## Tabulated band gap, electron affinity and ionisation energy of films with (11-20) faces

The table below lists the band gap, electron affinity and ionisation energy of 11 films with (11-20) faces, calculated with LDA in GPAW. The geometries had been optimized with PBE prior to the calculations reported here.

```
crystal           crystal structure                    film  band gap (eV)  electron affinity (eV)  ionisation energy (eV)
NaInF4(11-20)                  R-3m                   3.9 Å          4.650                    4.17                   8.825
KNaCl2(11-20)                  R-3m                   4.3 Å          4.459                    1.98                   6.435
ZnTe(11-20)                wurtzite                   4.4 Å          2.815                    2.99                   5.810
ZnCd2Te3(11-20)                P3m1                   6.9 Å          1.462                    4.05                   5.510
TiHgN2(11-20)                  P3m1                   6.9 Å          1.438                    3.47                   4.911
InSb(11-20)                wurtzite                   4.7 Å          1.393                    3.67                   5.059
Pb2TeSe(11-20)                 R-3m                   4.5 Å          1.308                    3.63                   4.934
BeCdHgTe3(11-20)               P3m1                   8.9 Å          1.163                    4.30                   5.462
CdHgSeS(11-20)                    –  8 Å, Se at the surface          0.939                    4.81                   5.744
GaInAsN(11-20)                 P3m1                   7.4 Å          0.326                    4.54                   4.866
B3SbP2(11-20)                  P3m1                   8.5 Å          0.152                    4.84                   4.990
```

The table shows a tendency for the band gap to be larger in crystals whose ionisation energy is higher. One counterexample is CdHgSeS(11-20), whose ionisation energy of 5.744 eV is higher than that of TiHgN2(11-20) (4.911 eV). Its band gap of 0.939 eV is nevertheless smaller than the 1.438 eV found for TiHgN2(11-20).

The ionisation energy ranges from 4.866 eV for GaInAsN(11-20) to 8.825 eV for NaInF4(11-20). ZnTe(11-20) and CdHgSeS(11-20) differ little in ionisation energy (5.810 eV and 5.744 eV) but markedly in band gap (2.815 eV and 0.939 eV).